# A table of defect formation energy, maximum shift of a host atom and outward shift of the neighbours for zirconium vacancies in crystals that contain silicon

The table below collects the defect formation energy, maximum shift of a host atom and outward shift of the neighbours of 7 zirconium vacancies in crystals that contain silicon, all of them calculated with PET-MAD-S 1.6 in UPET.

| crystal | crystal structure | defect | defect formation energy (eV) | max. shift of a host atom (Å) | mean outward shift of neighbours (Å) |
|---|---|---|---|---|---|
| ZrTiSi2 | Pmc2_1 | Zr vacancy, cell of 31 atoms | 3.6 | 0.17 | -0.118 |
| ZrHfSi2 | Pmn2_1 | Zr vacancy, cell of 31 atoms | 3.8 | 0.10 | -0.062 |
| ZrSi2 | Cmcm | Zr vacancy, cell of 29 atoms | 2.0 | 0.17 | -0.101 |
| ZrSi | Cmcm | Zr vacancy, cell of 27 atoms | 3.8 | 0.08 | -0.046 |
| Zr3HfSi4S4 | I4mm | Zr vacancy (site 2 of 2), cell of 23 atoms | 4.5 | 0.09 | -0.012 |
| ZrPt3Si4 | Pm | Zr vacancy, cell of 31 atoms | 2.1 | 0.48 | -0.129 |
| Zr3TiPt4Si4 | Pm | Zr vacancy (next to 6 Pt, 5 Si and 4 Zr), cell of 23 atoms | 3.8 | 0.10 | -0.027 |

Among these crystals the outward shift of the neighbours is largest for the Zr vacancy in Zr3HfSi4S4, at -0.012 Å, and smallest for the Zr vacancy in ZrPt3Si4, at -0.129 Å. The outward shift of the neighbours and the maximum shift of a host atom tend to run in opposite directions: where the outward shift of the neighbours is larger, the maximum shift of a host atom is mostly smaller. A departure from this tendency is seen for the Zr vacancy in Zr3HfSi4S4 and the Zr vacancy in ZrSi. Of the two, the Zr vacancy in Zr3HfSi4S4 has the larger outward shift of the neighbours, -0.012 Å compared with -0.046 Å, whereas its maximum shift of a host atom, 0.09 Å, is larger than the 0.08 Å of the Zr vacancy in ZrSi. Throughout, the defects carry no charge, and their energies are referred to the pure elements as the source and sink of atoms.